**Summary of computed outward shift of the neighbours, gap between filled and empty levels and defect formation energy for point defects in crystals that contain oxygen**

Calculations with PBE, carried out in VASP, gave the outward shift of the neighbours, gap between filled and empty levels and defect formation energy of 16 point defects in crystals that contain oxygen shown in the table.

| crystal | crystal structure | defect | mean outward shift of neighbours (Å) | gap between filled and empty levels (eV) | defect formation energy (eV) |
|---|---|---|---|---|---|
| CuAgO | Cmme | Cu-on-Ag antisite, cell of 24 atoms | −0.28 | 0.265 | −0.32 |
| VBi2AsO8 | I-4 | V-on-Bi antisite (site 2 of 2), cell of 24 atoms | −0.05 | 0.329 | −0.29 |
| Ba2ScTaO6 | P4/mmm | Sc-on-Ba antisite, cell of 30 atoms | −0.06 | 0.000 | 0.55 |
| MgNiO2 | R-3m | Ni vacancy, cell of 27 atoms | 0.14 | 0.000 | 1.41 |
| MgZnO2 | R3m | Zn-on-Mg antisite, +3% biaxial strain in the (0001) plane, cell of 28 atoms | 0.02 | 1.409 | 2.41 |
| Al3GaO6 | R3 | Ga-on-Al antisite (site 1 of 3), cell of 40 atoms | 0.06 | 4.355 | 3.11 |
| MgZn7O8 | Pm | O vacancy (site 3 of 8), cell of 31 atoms | −0.18 | 1.636 | 3.74 |
| Na2NbSbO6 | R3 | Sb-on-Nb antisite, cell of 40 atoms | 0.02 | 2.747 | 4.11 |
| Ti2VGeO8 | Cmm2 | Ge-on-Ti antisite (site 1 of 2), cell of 24 atoms | −0.04 | 0.169 | 4.28 |
| MgRh2O4 | spinel | Mg vacancy, cell of 27 atoms | 0.17 | 0.000 | 4.53 |
| ScNbO4 | Cmc2_1 | O vacancy (next to 1 Nb), cell of 23 atoms | 0.19 | 0.038 | 5.10 |
| MgZn2O3 | Cmc2_1 | Zn vacancy (site 2 of 2), cell of 23 atoms | 0.18 | 0.000 | 5.45 |
| ZnIn2O4 | spinel | Zn vacancy, cell of 27 atoms | 0.18 | 0.000 | 6.14 |
| MgO | rock salt | Mg vacancy, cell of 53 atoms | 0.11 | 0.000 | 8.14 |
| AlInO3 | P6_3/mmc | Al vacancy, cell of 29 atoms | 0.22 | 0.000 | 11.35 |
| Hf2SiSnO8 | I-4m2 | Hf vacancy (8-fold site), cell of 23 atoms | 0.28 | 0.960 | 17.29 |

The defect formation energy tended to be higher where the outward shift of the neighbours was larger, with some exceptions. The trend was broken by the Ni vacancy in MgNiO2 and the Ge-on-Ti antisite in Ti2VGeO8: although the outward shift of the neighbours was larger for the Ni vacancy in MgNiO2 (0.14 Å) than for the Ge-on-Ti antisite in Ti2VGeO8 (−0.04 Å), the defect formation energy of the Ni vacancy in MgNiO2 was lower, at 1.41 eV against 4.28 eV. The O vacancy in ScNbO4 and the Mg vacancy in MgO were also an exception: the O vacancy in ScNbO4 had the larger outward shift of the neighbours (0.19 Å against 0.11 Å), yet its defect formation energy was lower than that of the Mg vacancy in MgO (5.10 eV against 8.14 eV). The defect formation energy was highest for the Hf vacancy in Hf2SiSnO8 (17.29 eV) and lowest for the Cu-on-Ag antisite in CuAgO (−0.32 eV). The defects were treated as neutral. Their energies were taken relative to the pure elements as the reservoir for added or removed atoms.